For 17 crystals that contain phosphorus, the bulk modulus, volume per atom and elastic constant C44 were calculated with PBEsol using VASP, and the results are collected in the table.

\begin{tabular}{lrrrr}
\hline
crystal & structure & bulk modulus (GPa) & volume per atom (Å³) & C44 (GPa) \\
\hline
LaNi2P2 & I4/mmm & 138.87 & 14.91 & 110.5 \\
Al2BAsP2 & I-4m2 & 97.44 & 17.98 & 60.1 \\
TaNbP2 & P4/mmm & 192.07 & 15.80 & 44.8 \\
Al3Sb2P & I-4m2 & 62.31 & 26.08 & 40.6 \\
LiHgP & half-Heusler & 60.66 & 18.57 & 40.6 \\
Ga3SbP2 & P3m1 & 69.48 & 22.75 & 36.7 \\
In4BiP3 & I-42m & 56.04 & 28.07 & 34.2 \\
Mg3AsP & P-3m1 & 60.46 & 20.09 & 30.3 \\
Lu3InP & Pm-3m & 72.14 & 25.51 & 27.8 \\
SrCaPCl & P4/mmm & 43.72 & 26.17 & 22.6 \\
In4Sb2AsP & P3m1 & 49.38 & 30.62 & 18.6 \\
AlSb2P2N & P3m1 & 62.43 & 20.92 & 18.1 \\
CsCd4P3 & P4/mmm & 33.52 & 25.23 & 11.5 \\
NaZnP & half-Heusler & 55.24 & 18.49 & 11.3 \\
Rb2Au6P2IBr & P3m1 & 14.01 & 29.66 & 9.9 \\
Y4AsPSe3 & P-6m2 & 59.11 & 26.52 & 5.8 \\
Na3PS4 & I-43m & 26.43 & 20.69 & 0.9 \\
\hline
\end{tabular}

The highest bulk modulus in the table was found for TaNbP2 (192.07 GPa), the lowest bulk modulus for Rb2Au6P2IBr (14.01 GPa). Across the table, the bulk modulus was generally higher for crystals whose elastic constant C44 was higher. In4BiP3 did not follow this tendency. Its elastic constant C44 was higher than that of AlSb2P2N (34.2 GPa against 18.1 GPa), yet its bulk modulus was lower, at 56.04 GPa against 62.43 GPa.